Overview of elastic constant C13, elastic constant C44, maximum zone-centre phonon frequency without LO shift and density in crystals of four elements

Each row below is one of 11 crystals of four elements, with its elastic constant C13, elastic constant C44, maximum zone-centre phonon frequency without LO shift and density as calculated by MACE 0.3.16 using MACE-MPA-0.

| crystal | C13 (GPa) | C44 (GPa) | max. phonon at Γ, no LO shift (cm⁻¹) | density (g/cm³) |
|---|---|---|---|---|
| Zn5CdSe3S3 (P3m1) | 33.9 | 21.65 | 308.18 | 4.66 |
| LiMg2InS4 (I-42m) | 40.0 | 30.15 | 348.78 | 2.67 |
| MnFeBi2O6 (R-3) | 56.3 | 43.96 | 528.23 | 8.25 |
| Li2ZnSeO (P4/mmm) | 55.7 | 50.20 | 496.77 | 4.39 |
| ScAlBi2O6 (R-3) | 30.2 | 51.26 | 641.78 | 7.62 |
| InCoNi2Sb (P3m1) | 58.4 | 52.74 | 270.56 | 8.72 |
| HfRuPb2O6 (P4/mmm) | 116.3 | 60.65 | 698.55 | 9.59 |
| Ta2VSiC2 (I4mm) | 136.4 | 66.85 | 573.15 | 9.81 |
| RbLaHf2O6 (P4/mmm) | 102.8 | 83.53 | 769.30 | 7.94 |
| Al5Ni2IrRu2 (P4mm) | 130.8 | 111.24 | 372.95 | 8.25 |
| ScAl2InO6 (P-3m1) | 131.6 | 125.39 | 737.97 | 4.70 |

If you sort by elastic constant C44, ScAl2InO6 comes out on top with 125.39 GPa, while Zn5CdSe3S3 sits at the bottom with 21.65 GPa. On the whole, elastic constant C13 and elastic constant C44 rise together here: a higher elastic constant C13 usually comes with a higher elastic constant C44. The trend does not hold for LiMg2InS4 and ScAlBi2O6. LiMg2InS4 has a higher elastic constant C13 than ScAlBi2O6 (40.0 GPa and 30.2 GPa). Its elastic constant C44 of 30.15 GPa is still lower than the 51.26 GPa of ScAlBi2O6. The 3 crystals that contain aluminium have a mean elastic constant C44 of 95.96 GPa. The others average 51.22 GPa.